## Electron affinity and band gap of films with (010) faces that contain oxygen

For 11 films with (010) faces that contain oxygen I give here the electron affinity and band gap. The values come from my own calculations with LAK, run in VASP. The structures used here had been relaxed beforehand with r2SCAN, not with the method of the calculations themselves.

```
crystal       crystal structure    film  electron affinity (eV)  band gap (eV)
RbO(010)                   Immm  11.9 Å                    1.23           1.54
NaNO2(010)                 Imm2  13.6 Å                    4.34           2.34
SnSiO4(010)                Cmmm  12.9 Å                    5.20           2.38
AlAgO2(010)              Pna2_1   6.9 Å                    4.71           1.37
NbVO5(010)                   Cm   9.3 Å                    4.94           2.06
SiO2(010)                    Cc  13.1 Å                    4.38           2.27
HfO2(010)                P2_1/c  10.3 Å                    1.87           2.05
Mg5ZnO6(010)               Cmmm  12.7 Å                    1.63           2.96
HfGeO4(010)                Cmmm  13.3 Å                    5.54           2.19
PbSO3(010)               P2_1/m   8.1 Å                    3.45           2.82
SiGeO4(010)                  Pc  21.2 Å                    4.87           3.48
```

I find the largest band gap for SiGeO4(010) and the smallest for AlAgO2(010), at 3.48 eV and 1.37 eV respectively. The electron affinity does not follow the band gap in any clear way here. Among the crystals that contain silicon, 3 in all, the band gap averages 2.71 eV. The remaining crystals average 2.17 eV.